We look at 14 point defects in crystals that contain tungsten. Their change in volume per atom and density of states near the Fermi level were calculated with PBEsol. The code was GPAW 26.7.0.

```
crystal  crystal structure                                            defect  change in volume (%)  DOS within 0.4 eV of the Fermi level (states/eV per atom)
NbAl10W               P312                                            10% Cd                  3.66                                                      0.462
WMo3C4            P6_3/mmc                         S-doped, cell of 32 atoms                  2.09                                                      0.310
V3WC4                Pm-3m                                             25% B                  1.66                                                      0.527
ZrAl6W                C2/m   8.33% Sn, +1% biaxial strain in the (001) plane                  1.14                                                      0.280
WMoC2                 Pmm2                                           12.5% B                  1.08                                                      0.268
W7Mo                  Pm-3                                            25% Pb                  1.05                                                      0.564
W3MoSi8               Cmmm                        As-doped, cell of 24 atoms                  0.95                                                      0.173
NbWMo                 P3m1                                            25% Ag                  0.82                                                      0.721
Cu5W                P6_322                                            25% Nb                  0.67                                                      0.644
WMo2             CdI2 type  25% Nb, +1.2% biaxial strain in the (0001) plane                  0.49                                                      0.565
Ti2Al9W             P4/mmm                        Ta-doped, cell of 24 atoms                  0.24                                                      0.603
Al12W                 Im-3                        Ga-doped, cell of 26 atoms                 -0.03                                                      0.330
WP                 WC type                                             25% S                 -0.20                                                      0.395
Zr3W3C5                 Cm                                          16.7% Hf                 -0.25                                                      0.363
```

The largest change in volume per atom in the table belongs to NbAl10W with 10% Cd. The smallest belongs to Zr3W3C5 with 16.7% Hf. Is change in volume per atom related to density of states near the Fermi level in this table? Not in any clear way.